Calculated volume per atom and maximum atomic spin moment for crystals of space group Pmmm

The values in the table were obtained from PBE+U calculations in VASP 6.6.1 and cover the volume per atom and maximum atomic spin moment of 9 crystals of space group Pmmm. The mean atomic mass was derived from the formula of each crystal rather than calculated.

| crystal | mean atomic mass (u) | volume per atom (Å³) | max. spin moment of an atom (μB) |
|---|---|---|---|
| Ba3SrV4O12 | 45 | 12.5 | 1.2 |
| Ca2YMn3O7 | 34 | 13.4 | 4.2 |
| Ba2YMn3O7 | 49 | 14.6 | 4.3 |
| Sr3MgNi4O8 | 41 | 13.1 | 1.7 |
| Eu2Ni5Cu5 | 76 | 14.9 | 6.7 |
| Eu2Al5Ag5 | 82 | 20.5 | 6.7 |
| Sr2GdMn3O7 | 47 | 14.0 | 6.8 |
| Ba2LaMn3O7 | 53 | 15.3 | 4.4 |
| Ba2ScMn3O7 | 46 | 14.0 | 4.3 |

The maximum atomic spin moment and the volume per atom mostly rose together: crystals with a larger maximum atomic spin moment generally showed a larger volume per atom. Against this tendency, Sr2GdMn3O7 had a larger maximum atomic spin moment than Ba2LaMn3O7 (6.8 μB against 4.4 μB) but a volume per atom that was smaller (14.0 Å³ against 15.3 Å³). The 3 crystals that contain strontium had a mean maximum atomic spin moment of 3.2 μB, against 5.1 μB for the remaining crystals. For Eu2Al5Ag5 and Sr2GdMn3O7, the maximum atomic spin moment was almost the same (6.7 μB and 6.8 μB), while the volume per atom was clearly different (20.5 Å³ and 14.0 Å³).

We did not determine whether every crystal in the list can be made. Some of them exist only on paper, and calculations of this kind do not decide the question.